The band gaps were calculated for 19 crystals of two elements. The method is PBE+D3. The program is CP2K 2026.2. All structures had been relaxed with PBE first. That is a different method from the one used here. Mean atomic mass is fixed by the formula. It is not an output of the calculations.

```
crystal     structure  band gap (eV)  mean atomic mass (u)
Al2O3            R-3c          5.830                    20
SiO2           P3_221          5.553                    20
Li2O     antifluorite          5.193                    10
Si3N4          P6_3/m          4.178                    20
AlN       zinc blende          3.333                    20
SnO2           P6_222          1.837                    50
SnC               R3m          1.530                    65
GeO2             Pbcn          1.464                    35
CdS            P6_3mc          1.044                    72
InP          wurtzite          0.486                    73
In2S3            R-3c          0.177                    65
BaSi2          P4_332          0.000                    64
LiAl3      Cu3Au type          0.000                    22
Ag3Sn            Pmmn          0.000                   111
In5Bi3            R3m          0.000                   150
SrSi2          P4_332          0.000                    48
InN       zinc blende          0.000                    64
InAu             P3m1          0.000                   156
NaAu2        P6_3/mmc          0.000                   139
```

Crystals with a larger band gap mostly have a lower mean atomic mass. SnC is an exception. Its band gap is larger than that of LiAl3 (1.530 eV against 0.000 eV). But its mean atomic mass is higher: 65 u against 22 u. Among the crystals, 5 contain oxygen. On average, their band gap is 3.975 eV. The remaining crystals average 0.768 eV.